## Table of mean nearest-neighbour distance and density for crystals of space group I4_1md

For 9 crystals of space group I4_1md, the mean nearest-neighbour distance and density were calculated with AM05. The calculations were run in SIESTA, and the results are collected in the table.

```
crystal  mean nearest-neighbour distance (Å)  density (g/cm³)
NbAs                                    2.61            8.076
In2TeS2                                 2.55            4.309
NbP                                     2.52            6.627
Ga2TeS2                                 2.36            4.276
Al2TeS2                                 2.35            3.236
NbN                                     2.21            8.318
TaN                                     2.20           15.241
VSnO4                                   1.94            5.798
NbNO                                    1.94            5.190
```

Among the listed crystals, the density is highest for TaN, at 15.241 g/cm³, and lowest for Al2TeS2, at 3.236 g/cm³. No clear relation between density and mean nearest-neighbour distance is seen in this table. When one element is replaced by the next one down its group, the density rises at each step: Al2TeS2 3.236 g/cm³, Ga2TeS2 4.276 g/cm³, In2TeS2 4.309 g/cm³. Averaged over the 3 crystals that contain sulfur, the density is 3.940 g/cm³. For the remaining crystals, the average is 8.208 g/cm³.